This table covers 7 nitrogen vacancies. For each crystal it gives the maximum atomic spin moment and maximum gap near the Fermi level. The values come from calculations with LAK in VASP 6.6.1. The structures used here come from an earlier relaxation with r2SCAN.

| crystal | crystal structure | defect | max. spin moment of an atom (μB) | max. gap near the Fermi level (eV) |
|---|---|---|---|---|
| Si2N2O | Cmc2_1 | N vacancy, cell of 29 atoms | 0.20 | 1.820 |
| AlBN2 | P3m1 | N vacancy (next to 1 B), cell of 35 atoms | 0.31 | 2.760 |
| GaAlN2 | R3m | N vacancy (next to 3 Al and 1 Ga), cell of 27 atoms | 0.22 | 2.618 |
| Si2Ge3SnN8 | Pm | N vacancy (site 1 of 8), cell of 27 atoms | 0.20 | 0.606 |
| Si3Ge3N8 | C2 | N vacancy (site 4 of 4), cell of 27 atoms | 0.25 | 1.223 |
| Hf3Si3N8 | C2 | N vacancy (site 4 of 4), cell of 27 atoms | 0.36 | 1.365 |
| Si2GeN4 | P1 | N vacancy (site 8 of 16), cell of 27 atoms | 0.18 | 1.837 |

The largest maximum gap near the Fermi level in the table belongs to the N vacancy in AlBN2, at 2.760 eV. The smallest belongs to the N vacancy in Si2Ge3SnN8, at 0.606 eV. The maximum atomic spin moment does not tell us much about the maximum gap near the Fermi level here. The mean maximum gap near the Fermi level is 1.222 eV for the 3 crystals that contain germanium. It is 2.141 eV for the others.